## Table of maximum atomic spin moment and density of states near the Fermi level for point defects in crystals that contain manganese

For 8 point defects in crystals that contain manganese, the maximum atomic spin moment and density of states near the Fermi level were calculated with PBEsol, using CP2K 2026.2, and are collected in the table.

```
crystal,crystal structure,defect,max. spin moment of an atom (μB),DOS within 0.4 eV of the Fermi level (states/eV per atom)
CsMn2P2,I4/mmm,10% As,2.1,0.62
SrMn2P2,P-3m1,"Mn vacancy, cell of 29 atoms",2.5,0.68
MnCoTeC,Pmn2_1,"As-doped, cell of 32 atoms",3.1,0.62
MnNi6Pd,P4/mmm,16.7% Zn,3.4,1.20
MnRhAs,P-62m,11.1% Cu,3.7,0.52
BaMn2As2,I4/mmm,"Y-doped, cell of 25 atoms",3.7,0.60
MnNiGe,P6_3/mmc,25% Au,3.9,0.59
MnPtSb,half-Heusler,"As-doped, cell of 24 atoms",4.3,0.29
```

The highest density of states near the Fermi level in the table is found for MnNi6Pd with 16.7% Zn (1.20 states/eV per atom), the lowest for As-doped MnPtSb (0.29 states/eV per atom). Crystals with a larger maximum atomic spin moment mostly have a lower density of states near the Fermi level. An exception is seen for MnNi6Pd with 16.7% Zn and CsMn2P2 with 10% As: MnNi6Pd with 16.7% Zn has the larger maximum atomic spin moment of the two (3.4 μB against 2.1 μB), yet its density of states near the Fermi level is higher (1.20 states/eV per atom against 0.62 states/eV per atom).